Table of calculated density and lattice parameter a for crystals of space group I4/mcm that contain copper

Listed below are the density and lattice parameter a of 6 crystals of space group I4/mcm that contain copper, as calculated with PET-OMat-S using UPET.

```
crystal  density (g/cm³)  a (Å)
Th2Cu              11.36  7.354
CuRh2              10.82  6.032
CuSn2               7.86  6.825
Zr2Cu               7.12  6.758
CuGe2               7.10  6.175
CuSi2               4.72  5.868
```

Of the crystals listed, Th2Cu has the highest density (11.36 g/cm³) and CuSi2 the lowest density (4.72 g/cm³). The densities and lattice parameters a in the table are broadly correlated: crystals with a higher density mostly show a larger lattice parameter a. Counter to this tendency, the lattice parameter a of CuRh2 (6.032 Å) is smaller than that of Zr2Cu (6.758 Å), even though the density of CuRh2 is higher (10.82 g/cm³ vs 7.12 g/cm³). A monotonic increase of the density is found down the group in the series CuSi2 4.72 g/cm³, CuGe2 7.10 g/cm³, CuSn2 7.86 g/cm³.